Computed values of band gap and mean nearest-neighbour distance for sheets that contain cadmium

Calculations with LDA in VASP yield the band gap and mean nearest-neighbour distance of 13 sheets that contain cadmium, which the table collects.

| crystal | form | band gap (eV) | mean nearest-neighbour distance (Å) |
|---|---|---|---|
| Cd2GeSnS4 | single layer | 0.0 | 2.6033 |
| CdO | single layer | 0.0 | 2.1886 |
| CdSiTe2Se | 2 layers | 0.0 | 2.7309 |
| CdSe | single layer | 0.3 | 2.7147 |
| CdPbTe2 | 3 layers | 0.4 | 2.8394 |
| Cd2I3Cl | single layer | 2.1 | 2.8183 |
| CdI2 | 3 layers | 2.1 | 2.9452 |
| Cd2I2BrCl | single layer | 2.3 | 2.7551 |
| Cd4I3Br3Cl2 | single layer | 2.5 | 2.7394 |
| Cd4IBr5Cl2 | single layer | 3.0 | 2.7056 |
| CdBr2 | parallel, Br over Br | 3.0 | 2.7414 |
| Cd2Br3Cl | single layer | 3.3 | 2.6877 |
| CdCl2 | parallel, Cl over Cl | 3.7 | 2.6010 |

Knowing the band gap of a crystal here says little about its mean nearest-neighbour distance. Among the crystals, 6 contain chlorine. Their band gaps average 2.8 eV, those of the others 0.8 eV.